**Density, volume per atom and Fermi velocity of crystals that contain tin**

The table lists the density, volume per atom and Fermi velocity of 8 crystals that contain tin. All values were calculated with PBE in VASP 6.6.1.

| crystal | density (g/cm³) | volume per atom (Å³) | mean Fermi velocity (×10⁵ m/s) |
|---|---|---|---|
| MnAlNiSn (F-43m) | 6.8 | 15.7 | 3.0 |
| AlSn (C2/m) | 5.2 | 23.3 | 9.6 |
| NiCu2Sn (Heusler) | 9.0 | 14.1 | 7.2 |
| LiNi2Sn (Heusler) | 7.4 | 13.6 | 5.3 |
| LaAu2Sn (Heusler) | 11.3 | 24.0 | 8.3 |
| InAgSn (P3m1) | 7.9 | 24.0 | 9.7 |
| MnAlPtSn (F-43m) | 9.4 | 17.5 | 3.1 |
| Fe3Sn (Fm-3m) | 8.7 | 13.6 | 3.3 |

In this table, the density does not follow the volume per atom in any clear way. To get the density, divide the mean atomic mass in u by the volume per atom in Å³. Then multiply by 1.6605. The result is in g/cm³. Mean density of the 3 crystals that contain aluminium: 7.1 g/cm³. Mean density of the others: 8.9 g/cm³.